**Computed volume per atom and formation energy of crystals of space group P-3m1 that contain bromine**

This table gives the volume per atom and formation energy of 7 crystals of space group P-3m1 that contain bromine. The values come from PBE+D3(BJ) calculations run in VASP 6.6.1. Unlike the other columns, the mean atomic mass is fixed by the formula.

```
crystal	mean atomic mass (u)	volume per atom (Å³)	formation energy (eV/atom)
VBrN	48.28	15.4	-0.298
NbBrN	62.27	17.3	-0.557
GaSbBr	90.46	26.3	-0.182
CdBr2	90.74	29.2	-1.067
TaBrN	91.62	17.3	-0.548
TaPBr	97.28	19.0	-0.532
TaAsBr	111.93	20.2	-0.441
```

Among these crystals, the formation energy is highest for GaSbBr (-0.182 eV/atom). It is lowest for CdBr2 (-1.067 eV/atom). The formation energy varies without a clear pattern when the crystals are compared by volume per atom. In the series VBrN -0.298 eV/atom, NbBrN -0.557 eV/atom, TaBrN -0.548 eV/atom, only one element changes, moving down its group. The formation energy rises at some steps and falls at others.